Transverse speed of sound and lattice parameter a for a set of crystals of space group P4mm that contain germanium

For 9 crystals of space group P4mm that contain germanium, the transverse speed of sound and lattice parameter a were calculated with PET-MAD-S 1.6 in UPET and collected in the table below.

```
crystal     transverse speed of sound (km/s)   a (Å)
Mo2Si3Ge                                4.93  3.2345
TaWSi2Ge2                               3.66  3.2795
Ta2Si3Ge                                3.64  3.2811
TiWGe2                                  2.97  3.4043
TiMoGe2                                 3.34  3.4052
Zr2Ge2PI                                2.46  3.6612
Zr2Ge2PCl                               3.35  3.6835
Zr2Ge2PBr                               3.15  3.7121
Nb2Ge2BiSb                              2.92  3.7806
```

At the two ends of the range of transverse speed of sound stood Mo2Si3Ge with 4.93 km/s and Zr2Ge2PI with 2.46 km/s. A higher transverse speed of sound tended to go with a smaller lattice parameter a in this table.

Zr2Ge2PCl and TiWGe2 did not fit this. The transverse speed of sound of Zr2Ge2PCl was higher (3.35 km/s against 2.97 km/s), but its lattice parameter a, 3.6835 Å, was larger than the 3.4043 Å of TiWGe2. Zr2Ge2PBr compared with Zr2Ge2PI is an exception too. Although the transverse speed of sound of Zr2Ge2PBr is higher (3.15 km/s against 2.46 km/s), its lattice parameter a is larger: 3.7121 Å against 3.6612 Å.